# Band gap, ionisation energy and electron affinity for films with (11-20) faces

The band gap, ionisation energy and electron affinity below were calculated for 16 films with (11-20) faces with LDA, using VASP.

```
crystal	crystal structure	film	band gap (eV)	ionisation energy (eV)	electron affinity (eV)
Ga3AsP2(11-20)	P3m1	5.8 Å	0.166	5.423	5.26
AlBAs2(11-20)	R3m	9.1 Å	0.339	5.094	4.75
Ga2GeTe(11-20)	R3m	8.3 Å	0.497	4.843	4.35
Al2InBSb4(11-20)	R3m	8.4 Å	0.542	4.889	4.35
AlGa2Sb3(11-20)	P3m1	8.6 Å	0.546	4.822	4.28
CdSnTe2(11-20)	R-3m	4.3 Å	0.703	5.043	4.34
GaAuTe2(11-20)	P3m1	8.8 Å	0.750	5.227	4.48
Li3Sb(11-20)	P6_3/mmc	6.8 Å	0.843	4.393	3.55
Al2Ga2As3P(11-20)	R3m	7.9 Å	1.001	5.443	4.44
LiBSe2(11-20)	P3m1	8.8 Å	1.225	4.629	3.40
Li2NbBiO6(11-20)	R-3	5.1 Å	1.253	7.043	5.79
GaInSbAs(11-20)	R3m	4.3 Å	1.291	5.225	3.93
Mg2ZnCdO4(11-20)	P3m1	8.2 Å	1.613	5.896	4.28
MgZn2O3(11-20)	P3m1	6.4 Å	1.843	5.959	4.12
SnC(11-20)	wurtzite	7.1 Å, H-capped	2.635	4.916	2.28
ScAlO3(11-20)	R-3	5.0 Å	3.582	6.502	2.92
```

Of all entries, ScAlO3(11-20) has the largest band gap (3.582 eV) and Ga3AsP2(11-20) the smallest (0.166 eV). By and large, the crystals with the larger electron affinity are those with the smaller band gap. Against this tendency, the electron affinity of Li2NbBiO6(11-20) exceeds that of AlGa2Sb3(11-20) (5.79 eV against 4.28 eV), while its band gap is larger: 1.253 eV against 0.546 eV. The 4 entries that contain oxygen average 2.073 eV in band gap, against 0.878 eV for all other entries.